# Calculated values: mean nearest-neighbour distance and elastic constant C12 of crystals that contain indium

This table gives calculated mean nearest-neighbour distance and elastic constant C12 for 17 crystals that contain indium. The calculations used PET-MAD-S 1.6+D3(BJ) and were run in UPET.

\begin{tabular}{lrrr}
\hline
crystal & structure & mean nearest-neighbour distance (Å) & C12 (GPa) \\
\hline
GaInTe2 & R3m & 2.6859 & 19.3 \\
In8Te2Se5S & P3m1 & 2.6792 & 21.6 \\
GaInSe2 & P-3m1 & 2.5568 & 24.1 \\
InSe & P-6m2 & 2.6430 & 24.1 \\
Ga3InSe4 & P3m1 & 2.4994 & 25.9 \\
In3As2P & I-4m2 & 2.5915 & 30.6 \\
AlGaInSb3 & P3m1 & 2.6759 & 31.3 \\
AgInTe2 & I-42d & 2.7838 & 40.4 \\
AlGaInAs3 & P3m1 & 2.4714 & 40.5 \\
InP & R-3m & 2.3774 & 45.0 \\
AlGaInP3 & P3m1 & 2.3818 & 47.8 \\
GaInAg2Se4 & I-4 & 2.4887 & 49.0 \\
GaInAg2S4 & I-4 & 2.3671 & 57.6 \\
Ga3In2N5 & I-4m2 & 1.9955 & 59.7 \\
Sc2InN3 & P-3m1 & 2.2467 & 105.9 \\
AlGaInN3 & P3m1 & 1.9418 & 113.5 \\
AlInO3 & R32 & 1.9648 & 175.7 \\
\hline
\end{tabular}

- Across the table, the elastic constant C12 is usually lower where the mean nearest-neighbour distance is larger.
- Against this tendency, the elastic constant C12 of AgInTe2 is higher than that of GaInSe2, 40.4 GPa as opposed to 24.1 GPa, even though AgInTe2 has the larger mean nearest-neighbour distance of the two (2.7838 Å as opposed to 2.5568 Å).
- With almost equal mean nearest-neighbour distance values of 1.9955 Å and 1.9648 Å, Ga3In2N5 and AlInO3 nevertheless show distinctly different elastic constant C12 values, 59.7 GPa and 175.7 GPa.